We calculated the distance to the site's neighbours and substitution energy of 16 antimony-doped crystals that contain sulfur with PET-OMat-S. The calculations used UPET 0.3.1. The table gives the results.

```
crystal      crystal structure                                                              defect  mean distance to neighbours (Å)  substitution energy (eV)
SnPbSeS                   Pmm2                                          Sb-doped, cell of 32 atoms                             3.08                     1.549
HfS2                  I4_1/amd                                          Sb-doped, cell of 24 atoms                             2.93                     3.200
ZrSeS                        –                                   Sb-doped, sheet, cell of 36 atoms                             2.93                     2.921
Sn3Pb3Se5S                P3m1                                          Sb-doped, cell of 48 atoms                             2.92                     0.716
Ge4Se3S                      –                                   Sb-doped, sheet, cell of 32 atoms                             2.79                     1.384
W3Se5S                       –                                   Sb-doped, sheet, cell of 36 atoms                             2.78                     1.499
Cd2SeS                   P-4m2                                          Sb-doped, cell of 32 atoms                             2.75                     2.150
Cd4TeS3                   P3m1                                          Sb-doped, cell of 32 atoms                             2.74                     1.980
AlInHgSe2S2                 C2                                          Sb-doped, cell of 35 atoms                             2.73                     0.875
AlAgSeS                    R3m  Sb-doped, +3% biaxial strain in the (0001) plane, cell of 28 atoms                             2.72                     1.154
Zn6TeS5                   P3m1                                          Sb-doped, cell of 36 atoms                             2.70                     3.003
ZnHgS2                     R3m                                          Sb-doped, cell of 28 atoms                             2.68                     1.960
Mg2ZnCdS4                  R3m                                          Sb-doped, cell of 32 atoms                             2.63                     2.845
Co2NiS4                 spinel                                          Sb-doped, cell of 28 atoms                             2.49                     1.968
S                       P3_121                                          Sb-doped, cell of 27 atoms                             2.44                     0.372
BeCd3S4                  P-43m                                          Sb-doped, cell of 32 atoms                             2.43                     2.667
```

In this table, substitution energy and distance to the site's neighbours show no clear relation. The 3 crystals that contain zinc have a mean substitution energy of 2.603 eV. The others have a mean of 1.726 eV. Defect energies are for neutral defects, with atoms exchanged with the pure elements.